So far, 12 crystals that contain gallium have been calculated with HSE06 in the unnamed code, and their band gaps are listed in the table. The crystal structures used here had been relaxed beforehand with PBEsol. As for the mean atomic mass, it is given by the formula rather than computed.

```
crystal                mean atomic mass (u)  band gap (eV)
Sc4GaN5 (I4/m)                           32           1.61
YScAlGaN4 (Cm)                           36           2.39
LuAl2GaO6 (R3)                           39           6.09
Sr3TaGa3Si2O14 (P321)                    41           5.84
Sc3GaP4 (Cm)                             41           2.10
GaBAsN (P3m1)                            42           0.39
Ga2InN3 (Imm2)                           49           1.85
Al2Ga4SbP5 (Pm)                          51           1.36
Y2GaInN4 (R3m)                           52           2.10
AlGa2As2N (P3m1)                         55           0.00
AlGaCu2Rh2Ru2 (P4mm)                     79           0.00
Ga4Te3Se3 (Pm)                           90           0.59
```

Where the band gap is larger, the mean atomic mass is usually lower. Against this trend, Sr3TaGa3Si2O14 has a larger band gap than Sc4GaN5 (5.84 eV and 1.61 eV), but its mean atomic mass of 41 u is higher than the 32 u of Sc4GaN5.